This table holds calculated outward shift of the neighbours, defect formation energy and maximum shift of a host atom for 9 magnesium vacancies in crystals that contain oxygen. The method was SevenNet-0, run in SevenNet.

| crystal | crystal structure | defect | mean outward shift of neighbours (Å) | defect formation energy (eV) | max. shift of a host atom (Å) |
|---|---|---|---|---|---|
| Mg3Zn2CdO6 | P3m1 | Mg vacancy (site 3 of 3), cell of 35 atoms | 0.402 | 7.60 | 0.60 |
| Mg2CdO3 | I-4m2 | Mg vacancy, cell of 29 atoms | 0.383 | 7.75 | 0.42 |
| MgZnCd2O4 | Amm2 | Mg vacancy, cell of 31 atoms | 0.314 | 7.54 | 0.37 |
| Mg3Al2O6 | R3m | Mg vacancy (site 2 of 3), cell of 43 atoms | 0.241 | 7.63 | 0.26 |
| MgIr2O4 | spinel | Mg vacancy, cell of 27 atoms | 0.200 | 1.89 | 0.36 |
| Mg5Zn2O7 | C2/m | Mg vacancy (site 3 of 3), cell of 41 atoms | 0.165 | 6.47 | 0.19 |
| MgZnO2 | R-3m | Mg vacancy, cell of 31 atoms | 0.130 | 7.00 | 0.16 |
| MgTaNbO6 | P-42_1m | Mg vacancy, cell of 35 atoms | 0.109 | 8.28 | 0.18 |
| MgSb2O6 | P4_2/mnm | Mg vacancy, cell of 35 atoms | 0.039 | 8.94 | 0.06 |

Crystals with a larger maximum shift of a host atom tend to have a larger outward shift of the neighbours as well. The rule is not strict. Compare the Mg vacancy in MgIr2O4 and the Mg vacancy in Mg3Al2O6. The Mg vacancy in MgIr2O4 has the larger maximum shift of a host atom, 0.36 Å against 0.26 Å. But its outward shift of the neighbours, 0.200 Å, is smaller than the 0.241 Å of the Mg vacancy in Mg3Al2O6. Split the table in two. The 3 crystals that contain cadmium have a mean outward shift of the neighbours of 0.366 Å. The others have a mean of 0.147 Å. The defect energies are for neutral defects. Atoms added or removed come from, or go to, the pure elements.